Crystals of space group P-4m2 that contain carbon with their computed formation energy, density of states near the Fermi level, lattice parameter a and density

Here you will find 6 crystals of space group P-4m2 that contain carbon with their formation energy, density of states near the Fermi level, lattice parameter a and density, each value calculated using LAK as implemented in VASP.

| crystal | formation energy (eV/atom) | DOS within 0.2 eV of the Fermi level (states/eV per atom) | a (Å) | density (g/cm³) |
|---|---|---|---|---|
| SiSn2C | 0.698 | 0.0 | 3.95 | 5.20 |
| GeSn2C | 0.625 | 0.0 | 4.01 | 5.86 |
| Ge3C | 0.576 | 0.0 | 3.67 | 5.34 |
| MoSiC2 | 0.425 | 0.7 | 3.15 | 5.14 |
| NbSiC2 | 0.235 | 0.7 | 3.23 | 4.73 |
| TaSiC2 | 0.171 | 0.5 | 3.24 | 7.71 |

The formation energy spans a range from 0.171 eV/atom for TaSiC2 up to 0.698 eV/atom for SiSn2C, which mark the lowest and highest values in the set. As a rough rule in this set, the higher the formation energy, the lower the density of states near the Fermi level, with some pairs breaking the pattern. MoSiC2 runs against this trend. Its formation energy is higher than that of TaSiC2 (0.425 eV/atom against 0.171 eV/atom), yet its density of states near the Fermi level is higher (0.7 states/eV per atom against 0.5 states/eV per atom).